Table of maximum atomic spin moment, degree of spin polarisation near the Fermi level and mean nearest-neighbour distance for crystals of three elements

The table below lists maximum atomic spin moment, degree of spin polarisation near the Fermi level and mean nearest-neighbour distance for 6 crystals of three elements. All values were calculated at the PBEsol level with VASP.

```
crystal,structure,max. spin moment of an atom (μB),degree of spin polarisation (%),mean nearest-neighbour distance (Å)
Zn4CuO5,R3m,0.235,28.6,1.960
MgCrO3,cubic perovskite,1.289,68.6,1.989
FeBiSe3,R3m,2.392,48.0,2.453
Mn5Ni2Pt3,P4/mmm,3.720,29.8,2.584
Ni2PdPt,I-4m2,0.743,63.1,2.599
LiTbIn,half-Heusler,5.768,74.7,2.862
```

The mean nearest-neighbour distance ranges from 1.960 Å for Zn4CuO5 to 2.862 Å for LiTbIn. Crystals with a larger mean nearest-neighbour distance tend to have a larger maximum atomic spin moment as well, though not in every case.

The tendency does not hold for Ni2PdPt compared with FeBiSe3. With a larger mean nearest-neighbour distance (2.599 Å, against 2.453 Å for FeBiSe3), Ni2PdPt has a smaller maximum atomic spin moment, 0.743 μB against 2.392 μB. Mn5Ni2Pt3 (mean nearest-neighbour distance 2.584 Å) and Ni2PdPt (mean nearest-neighbour distance 2.599 Å) are nearly matched in mean nearest-neighbour distance. Their maximum atomic spin moments, 3.720 μB and 0.743 μB, are not.